The table below has 6 crystals that contain molybdenum in it. The columns are band gap and effective hole mass. None of it is measured. It all comes from PBE+D3(BJ) runs in GPAW.

```
crystal            band gap (eV)  hole mass (mₑ)
WMo2S6 (P3m1)              0.774            0.68
WMoSe4 (Pmma)              0.752            0.90
Mo4Se5S3 (Pm)              0.727            0.88
WMo3Te2Se4S2 (Pm)          0.704            1.47
Mo2TeSe3 (Pmc2_1)          0.668            1.08
W2Mo2TeSe4S3 (Pm)          0.638            0.93
```

Now compare the band gap with the effective hole mass. A larger band gap mostly comes with a smaller effective hole mass. But look at WMo3Te2Se4S2 and W2Mo2TeSe4S3. WMo3Te2Se4S2 has the larger band gap, 0.704 eV against 0.638 eV. Yet its effective hole mass is larger: 1.47 mₑ against 0.93 mₑ.

Band gaps from PBE+D3(BJ) are usually smaller than measured ones.